The table below gives the elastic constant C13, elastic constant C33, maximum zone-centre phonon frequency without LO shift and Young's modulus for 11 crystals of space group R-3m. All numbers come from MACE-MPA-0 calculations run in MACE.

```
crystal     C13 (GPa)  C33 (GPa)  max. phonon at Γ, no LO shift (cm⁻¹)  Young's modulus (GPa)
Al4Ge              33         57                                 354.4                   33.3
Sn2SO3             39        137                                 488.7                   86.4
GaCuS2             44        258                                 432.3                   54.8
Sr2HgB2O6          51        119                                1150.1                   57.1
Ca8ZnCdO10         62        215                                 516.8                  141.8
Al4Rh              63        163                                 282.2                  104.3
ScMnIn2Ni4         70        224                                 214.9                  104.2
CoNiCu2            81        299                                 252.2                  194.2
TiRuSi4            90        231                                 354.7                  105.1
Fe3Ru3S8          108        188                                 328.4                   91.1
Zr3NbC2N2         192        431                                 574.3                  395.1
```

Crystals with a higher Young's modulus tend to have a higher elastic constant C13 as well. This is a general trend and not a strict rule. Comparing Ca8ZnCdO10 and Fe3Ru3S8 shows an exception. The Young's modulus is higher for Ca8ZnCdO10 (141.8 GPa) than for Fe3Ru3S8 (91.1 GPa). The elastic constant C13, however, is lower for Ca8ZnCdO10 (62 GPa) than for Fe3Ru3S8 (108 GPa). Among these crystals, the Young's modulus is highest for Zr3NbC2N2, with 395.1 GPa. It is lowest for Al4Ge, with 33.3 GPa. The calculations say nothing about whether a crystal can be made. Some of the crystals in this list are only on paper.